**Crystals that contain hafnium, density, formation energy and mean nearest-neighbour distance from calculation**

This table gives density, formation energy and mean nearest-neighbour distance for 12 crystals that contain hafnium, all values calculated with PBEsol in VASP.

| crystal | structure | density (g/cm³) | formation energy (eV/atom) | mean nearest-neighbour distance (Å) |
|---|---|---|---|---|
| ZrHf2TiO8 | R3m | 8.4 | -3.406 | 2.122 |
| Hf2SiGeO8 | P2/c | 7.3 | -3.014 | 1.757 |
| Hf2SiSnO8 | Cmm2 | 7.9 | -2.865 | 1.914 |
| KLaHfSnO6 | P4/mmm | 7.0 | -2.823 | 2.188 |
| ZrHfCN | C2/m | 10.2 | -1.530 | 2.278 |
| HfNb5N6 | P-6m2 | 9.5 | -1.452 | 2.194 |
| Hf4TeSe2S5 | Cm | 6.8 | -1.422 | 2.574 |
| Zr3Hf3C2N2 | R-3 | 10.0 | -1.162 | 2.253 |
| HfV3Se8 | P1 | 6.7 | -0.660 | 2.494 |
| HfSn3S8 | P-4m2 | 5.0 | -0.516 | 2.485 |
| Hf4Al6AgAu | C2/m | 9.6 | -0.474 | 2.759 |
| HfRuN2 | P-6m2 | 12.0 | -0.363 | 2.196 |

Among these crystals the mean nearest-neighbour distance is largest for Hf4Al6AgAu (2.759 Å) and smallest for Hf2SiGeO8 (1.757 Å). The mean nearest-neighbour distance broadly follows the formation energy: crystals whose formation energy is higher mostly have a larger mean nearest-neighbour distance. The tendency does not hold for HfRuN2 and Hf4TeSe2S5: the formation energy of HfRuN2 is higher (-0.363 eV/atom against -1.422 eV/atom), while its mean nearest-neighbour distance is smaller (2.196 Å against 2.574 Å).